### Crystals that contain tellurium: calculated net spin moment per atom and density

The table below lists the net spin moment per atom and density of 9 crystals that contain tellurium, calculated with LDA in SIESTA 5.4.2.

| crystal | net moment per atom (μB) | density (g/cm³) |
|---|---|---|
| MnZnTe2 (R3m) | 1.24 | 5.59 |
| MnBi2Te4 (R-3m) | 0.71 | 7.72 |
| VCrTe4 (P2/m) | 0.57 | 7.06 |
| NbCrTe4 (P2/m) | 0.37 | 7.30 |
| Zr2HfVTe8 (P3m1) | 0.11 | 7.36 |
| VMoTeSe3 (P3m1) | 0.08 | 6.97 |
| Re2TeSe3 (P3m1) | 0.00 | 10.25 |
| ReMoTe4 (P-6m2) | 0.00 | 9.04 |
| TiPtTe4 (P2/m) | 0.00 | 8.18 |

Crystals with a larger net spin moment per atom generally have a lower density, although the trend is not without exceptions. For MnBi2Te4 and VMoTeSe3 the pattern is reversed: MnBi2Te4 has the larger net spin moment per atom (0.71 μB vs 0.08 μB) but the higher density (7.72 g/cm³ vs 6.97 g/cm³).